**Computed c-axis phonon-limited resistivities at 300 K for crystals of space group P4/mmm that contain gold**

We calculated the c-axis phonon-limited resistivities at 300 K of 12 crystals of space group P4/mmm that contain gold with PBEsol, using the unnamed code, and collected the results in the table. You can get the mean atomic mass from the formula alone, without any calculation of the crystal.

```
crystal   mean atomic mass (u)  c-axis phonon-limited resistivity at 300 K (μΩ cm)
AgAu                     152.4                                                 2.5
CuAu                     130.3                                                 3.1
In4CuAu                  120.0                                                 6.9
InAuPd2                  131.2                                                 7.1
In4AuPd                  127.1                                                 7.2
In4NiAu                  119.2                                                 7.3
Al3AuRu2                  80.0                                                 8.4
In4AgAu                  127.4                                                 8.5
AgAu2Sn                  155.1                                                11.7
NiAuSn4                  121.8                                                14.0
In2Au                    142.2                                                16.0
InNiAu2                  141.9                                                20.4
```

InNiAu2 has the highest c-axis phonon-limited resistivity at 300 K, 20.4 μΩ cm, and AgAu the lowest, 2.5 μΩ cm. The mean atomic mass does not follow the c-axis phonon-limited resistivity at 300 K in any clear way here.